Below are PET-OMat-S values of shear modulus, longitudinal speed of sound and elastic constant C13 for 15 crystals of space group P-6m2, all calculated with UPET 0.3.1.

| crystal | shear modulus (GPa) | longitudinal speed of sound (km/s) | C13 (GPa) |
|---|---|---|---|
| LaAlGa | 48 | 4.91 | 35.98 |
| Ag3Rh | 39 | 3.99 | 70.20 |
| CuRu3 | 122 | 5.96 | 143.25 |
| Cs2HfPCl | 7 | 2.90 | 8.52 |
| W5Mo2N7 | 133 | 6.19 | 257.66 |
| Co5Ni2SiGe3 | 58 | 5.48 | 97.21 |
| Ta2NbCN2 | 195 | 6.84 | 163.05 |
| Ti4P2IBr | 57 | 5.54 | 48.49 |
| Ta3WN4 | 203 | 6.40 | 185.28 |
| NaSmNi4Si2 | 33 | 4.54 | 29.08 |
| Fe7Si4 | 63 | 6.33 | 107.66 |
| ZrNi6Si4 | 78 | 6.48 | 135.64 |
| Ge3C | 41 | 4.70 | 44.14 |
| Sr3Te2Se | 19 | 3.61 | 18.95 |
| La2Zn2CoNi7 | 53 | 4.85 | 79.76 |

The shear modulus is usually higher where the longitudinal speed of sound is higher. Exceptions exist. One is Fe7Si4, whose longitudinal speed of sound of 6.33 km/s is higher than the 5.96 km/s of CuRu3, while its shear modulus of 63 GPa is lower than the 122 GPa of CuRu3.

The same kind of exception is seen for ZrNi6Si4 relative to W5Mo2N7. The longitudinal speed of sound of ZrNi6Si4 is higher at 6.48 km/s versus 6.19 km/s, yet its shear modulus of 78 GPa is lower than the 133 GPa found for W5Mo2N7. For Ta3WN4 and Fe7Si4, the longitudinal speed of sound is almost the same, 6.40 km/s and 6.33 km/s, whereas the shear modulus is clearly different, 203 GPa and 63 GPa. Of all entries, Ta2NbCN2 has the highest longitudinal speed of sound, at 6.84 km/s, and Cs2HfPCl the lowest longitudinal speed of sound, at 2.90 km/s.